### Worked example: volume per atom, elastic constant C11 and elastic constant C12 of crystals of space group P-6m2

The table lists the volume per atom, elastic constant C11 and elastic constant C12 of 7 crystals of space group P-6m2. All values were calculated with rVV10 in the unnamed code.

```
crystal  volume per atom (Å³)  C11 (GPa)  C12 (GPa)
BN                       9.09     864.81     190.59
AlN                     12.87     408.63     228.13
WMo3S8                  18.55     211.35      54.62
TaMoS4                  19.31     192.82      60.43
TaSbS4                  21.82     139.79      46.44
W3MoTe8                 26.60     119.52      27.70
MoAsBr                  20.97      97.77      59.04
```

As a rule, the elastic constant C11 is lower in the crystals whose volume per atom is larger. The rule is not strict. The trend has exceptions. One is TaSbS4. Its volume per atom is 21.82 Å³, above the 20.97 Å³ of MoAsBr. But its elastic constant C11, 139.79 GPa, is higher than the 97.77 GPa of MoAsBr.